This table collects calculated volume per atom and density of states near the Fermi level for 9 crystals that contain tantalum. The method throughout is AM05, and the program is SIESTA.

| crystal | structure | volume per atom (Å³) | DOS within 0.2 eV of the Fermi level (states/eV per atom) |
|---|---|---|---|
| TaAg3 | Cu3Au type | 17.10 | 1.78 |
| TaW | P4/mmm | 16.92 | 0.70 |
| TaCu | Cmcm | 14.47 | 0.69 |
| TaVRuW | F-43m | 14.80 | 0.63 |
| TaNb2W5 | I4/mmm | 16.29 | 0.45 |
| TaMoC2 | P4/mmm | 10.54 | 0.44 |
| Ta3NiSi4 | Pm | 14.27 | 0.44 |
| Ti2TaN3 | Immm | 9.73 | 0.40 |
| Ta4NbC5 | R-3m | 10.94 | 0.34 |

As a rule, crystals with a larger volume per atom also have a higher density of states near the Fermi level, though the tendency is not strict. Compare TaNb2W5 with TaCu: the volume per atom of TaNb2W5 is larger (16.29 Å³ against 14.47 Å³), while its density of states near the Fermi level is lower (0.45 states/eV per atom against 0.69 states/eV per atom). This runs against the tendency.